Listed here are 8 crystals of space group P4/mmm that contain oxygen, each with its transverse speed of sound and volume per atom as calculated in UPET at the PET-OMAD-S level.

```
crystal,transverse speed of sound (km/s),volume per atom (Å³)
Ba2TaGaO6,3.518,13.157
Ba2GaSbO6,3.584,13.261
WMoO6,4.591,13.708
BaSrZr2O6,3.913,14.346
SrAgO2,2.691,14.504
LuBi2ClO4,2.294,16.347
LuBi2BrO4,2.259,16.887
LuBi2IO4,2.115,17.841
```

On the whole, the transverse speed of sound runs against the volume per atom: where the volume per atom is larger, the transverse speed of sound tends to be lower. WMoO6 and Ba2TaGaO6 break the pattern: WMoO6 has the larger volume per atom of the two (13.708 Å³ versus 13.157 Å³), and still its transverse speed of sound (4.591 km/s) is higher than that of Ba2TaGaO6 (3.518 km/s). BaSrZr2O6 and SrAgO2 have nearly the same volume per atom, 14.346 Å³ and 14.504 Å³, yet their transverse speed of sound differs clearly, at 3.913 km/s and 2.691 km/s.

Not every crystal here is necessarily one that can be made. Calculations of this kind do not settle that question, and some entries exist only on paper.